The table lists the lattice parameter a and minimum optical phonon frequency of 10 crystals of space group P-62m that contain silicon, calculated with PET-OMat-S in UPET 0.3.1.

\begin{tabular}{lrr}
\hline
crystal & a (Å) & min. optical phonon at Γ (cm⁻¹) \\
\hline
CoSiGe & 6.483 & -114 \\
Pd2Si & 6.509 & 20 \\
Cs3NbAl2Si3 & 7.529 & 52 \\
RuMoSi & 6.214 & 91 \\
VPtSi & 6.330 & 92 \\
VPdSi & 6.381 & 98 \\
CoPdSi & 6.025 & 104 \\
Ti3W3SiGe2 & 7.017 & 119 \\
VNiSi & 6.008 & 138 \\
Ti3Nb3SiGe2 & 6.923 & 140 \\
\hline
\end{tabular}

Across these crystals, lattice parameter a and minimum optical phonon frequency vary without a clear connection. Down the group, the minimum optical phonon frequency decreases step by step: VNiSi 138 cm⁻¹, VPdSi 98 cm⁻¹, VPtSi 92 cm⁻¹. The highest minimum optical phonon frequency belongs to Ti3Nb3SiGe2 (140 cm⁻¹), the lowest minimum optical phonon frequency to CoSiGe (-114 cm⁻¹). For CoSiGe the lattice parameter a is 6.483 Å and the minimum optical phonon frequency is -114 cm⁻¹. For Pd2Si they are 6.509 Å and 20 cm⁻¹, so only the minimum optical phonon frequency differs clearly.

A negative phonon frequency in the table represents an imaginary mode, so the structure is unstable in its present form.